Calculations with PET-MAD-S 1.6 in UPET supply the mean nearest-neighbour distance, density and maximum zone-centre phonon frequency without LO shift of 8 crystals of four elements, and the table collects the results.

```
crystal      structure  mean nearest-neighbour distance (Å)  density (g/cm³)  max. phonon at Γ, no LO shift (cm⁻¹)
V2AgHO6             R3                                1.696              4.7                                  1244
Al5Ga3As4N4         Cm                                1.968              4.4                                   613
TiVWC              R3m                                2.279              9.4                                   680
Be2Hg3Se4S       I-4m2                                2.449              6.9                                   510
HfTiNi2Sn2      Pmn2_1                                2.560              9.0                                   261
Hf2TiMoSi4        Pmmm                                2.590              8.0                                   381
TiAlIrW          F-43m                                2.683             12.6                                   304
Pb4Bi2PN          Amm2                                2.814              9.8                                   306
```

The table suggests that the maximum zone-centre phonon frequency without LO shift runs against the mean nearest-neighbour distance, so that a larger mean nearest-neighbour distance generally goes along with a lower maximum zone-centre phonon frequency without LO shift. Pb4Bi2PN and HfTiNi2Sn2 run against this tendency. Pb4Bi2PN has the larger mean nearest-neighbour distance (2.814 Å against 2.560 Å), while its maximum zone-centre phonon frequency without LO shift of 306 cm⁻¹ is higher than the 261 cm⁻¹ of HfTiNi2Sn2. The maximum zone-centre phonon frequency without LO shift ranges from 261 cm⁻¹ for HfTiNi2Sn2 up to 1244 cm⁻¹ for V2AgHO6, so these two crystals mark the lowest and the highest maximum zone-centre phonon frequency without LO shift in the table.